For 8 crystals of two elements, this entry gives effective electron mass and mean nearest-neighbour distance as obtained from PBE calculations in CP2K. The mean atomic mass is not a calculated result. It follows from the chemical formula.

```
crystal     structure  electron mass (mₑ)  mean nearest-neighbour distance (Å)  mean atomic mass (u)
ZrO2           P2_1/c                1.62                                2.094                  41.1
HfO2           P2_1/c                1.47                                2.066                  70.2
CaF2           rutile                0.60                                2.284                  26.0
Hf3N4           I-43d                0.56                                2.051                  84.5
LiCl         wurtzite                0.52                                2.384                  21.2
LiCl        rock salt                0.46                                2.582                  21.2
K2Te     antifluorite                0.30                                3.584                  68.6
ZnTe      zinc blende                0.07                                2.685                  96.5
```

The effective electron mass ranges from 0.07 mₑ for ZnTe to 1.62 mₑ for ZrO2. A larger mean nearest-neighbour distance goes, on the whole, with a smaller effective electron mass. Compared with Hf3N4, ZrO2 has a larger mean nearest-neighbour distance, 2.094 Å against 2.051 Å. Even so, its effective electron mass of 1.62 mₑ is larger than that of Hf3N4, 0.56 mₑ. HfO2 and Hf3N4 have nearly the same mean nearest-neighbour distance, 2.066 Å and 2.051 Å, but clearly different effective electron masses, 1.47 mₑ and 0.56 mₑ.